### Minimum optical phonon frequency, shear modulus and maximum zone-centre phonon frequency without LO shift of crystals of space group I-4m2

The minimum optical phonon frequency, shear modulus and maximum zone-centre phonon frequency without LO shift of 16 crystals of space group I-4m2 were computed at the PBEsol level with VASP 6.6.1. The table below collects the results.

| crystal | min. optical phonon at Γ (cm⁻¹) | shear modulus (GPa) | max. phonon at Γ, no LO shift (cm⁻¹) |
|---|---|---|---|
| CdHg4Te5 | 20 | 14.05 | 145.2 |
| Al2GaBiAs2 | 47 | 32.21 | 353.0 |
| Zn2CdSe2S | 50 | 23.85 | 283.9 |
| KLiCdTe2 | 58 | 8.25 | 284.1 |
| Hg5Se2S3 | 15 | 14.76 | 260.7 |
| ScAl2N3 | 207 | 69.11 | 743.6 |
| Ga4InAs5 | 46 | 38.47 | 268.3 |
| Ga2InB2As5 | 47 | 50.72 | 580.3 |
| Al2BAs2P | 103 | 53.63 | 590.6 |
| NbAl2Ru | 140 | 56.00 | 361.7 |
| BeCd2Te2Se | 41 | 20.02 | 447.4 |
| Ga3In2As4P | 48 | 36.29 | 325.2 |
| Lu2AsPO8 | 100 | 70.57 | 1023.7 |
| InB2PN2 | 158 | 117.75 | 862.7 |
| Zn2CdTe2Se | 40 | 20.61 | 194.9 |
| BaMgGa3 | 80 | 33.20 | 234.2 |

At 117.75 GPa, InB2PN2 showed the highest shear modulus of the table. KLiCdTe2 showed the lowest shear modulus, at 8.25 GPa. As a tendency, the maximum zone-centre phonon frequency without LO shift was higher for crystals with a higher shear modulus. Ga4InAs5 and BeCd2Te2Se did not follow this tendency. Ga4InAs5 had the higher shear modulus of the two (38.47 GPa against 20.02 GPa), but its maximum zone-centre phonon frequency without LO shift of 268.3 cm⁻¹ was lower than the 447.4 cm⁻¹ of BeCd2Te2Se. Zn2CdTe2Se and KLiCdTe2 formed a further exception: Zn2CdTe2Se had the higher shear modulus of the two (20.61 GPa against 8.25 GPa), yet its maximum zone-centre phonon frequency without LO shift of 194.9 cm⁻¹ was lower than the 284.1 cm⁻¹ of KLiCdTe2.

Calculations of this kind did not show whether all of these crystals can be made, and some exist only on paper.